**Calculated mean nearest-neighbour distance, work function and density of states near the Fermi level of films with (101) faces that contain gold**

We report here the mean nearest-neighbour distance, work function and density of states near the Fermi level of 8 films with (101) faces that contain gold, as calculated at the r2SCAN level in the unnamed code.

```
crystal,crystal structure,film,mean nearest-neighbour distance (Å),work function (eV),DOS within 0.2 eV of the Fermi level (states/eV per atom)
Th4AgAu(101),–,"9 Å, Au at the surface",3.06,3.25,1.208
Th4CuAu(101),–,"9 Å, Au at the surface",2.97,3.31,1.201
Zr4AgAu(101),P4/mmm,12.5 Å,2.97,3.24,0.773
TiAu4(101),I4/m,16.9 Å,2.76,5.07,0.462
Nb8Au(101),I4/mmm,12.7 Å,2.75,3.62,0.959
Sc3AuRu2(101),P4/mmm,12.3 Å,2.68,3.32,0.499
ZnAuPd2(101),–,"9 Å, Au at the surface",2.58,5.20,0.267
V8Au(101),I4/mmm,8.7 Å,2.44,3.72,1.323
```

In general, the mean nearest-neighbour distance tends to be smaller where the work function is larger. This tendency is not without exceptions. TiAu4(101) has a larger work function than Sc3AuRu2(101) (5.07 eV against 3.32 eV), yet its mean nearest-neighbour distance is larger (2.76 Å against 2.68 Å). At 3.06 Å, the mean nearest-neighbour distance of Th4AgAu(101) is the largest in the set. The smallest value, 2.44 Å, belongs to V8Au(101).